Below are 7 cerium-doped crystals that contain oxygen with their change in volume per atom, substitution energy and distance to the site's neighbours, all calculated with MACE-MPA-0 using MACE.

```
crystal	crystal structure	defect	change in volume (%)	substitution energy (eV)	mean distance to neighbours (Å)
AlGaO3	R32	Ce-doped, cell of 40 atoms	4.881	1.0	2.25
Ta2O5	C2/c	Ce-doped, cell of 42 atoms	3.012	0.4	2.24
Y2O3	Ia-3	Ce-doped, cell of 40 atoms	0.510	-0.1	2.30
In2O3	Ia-3	Ce-doped, cell of 40 atoms	1.234	-4.6	2.27
La2Ti2O7	Cmc2_1	Ce-doped, cell of 44 atoms	-0.194	0.3	2.43
HfO2	P4_2/nmc	Ce-doped, cell of 24 atoms	2.826	0.5	2.26
SrTiO3	I4/mcm	Ce-doped, cell of 40 atoms	4.056	1.0	2.17
```

As a tendency, the change in volume per atom is larger where the substitution energy is higher. Ce-doped La2Ti2O7 breaks this tendency: its substitution energy is higher than that of Ce-doped In2O3 (0.3 eV against -4.6 eV), yet its change in volume per atom is smaller (-0.194 % against 1.234 %).

Each defect is neutral, and its energy is taken for atoms exchanged with the pure elements.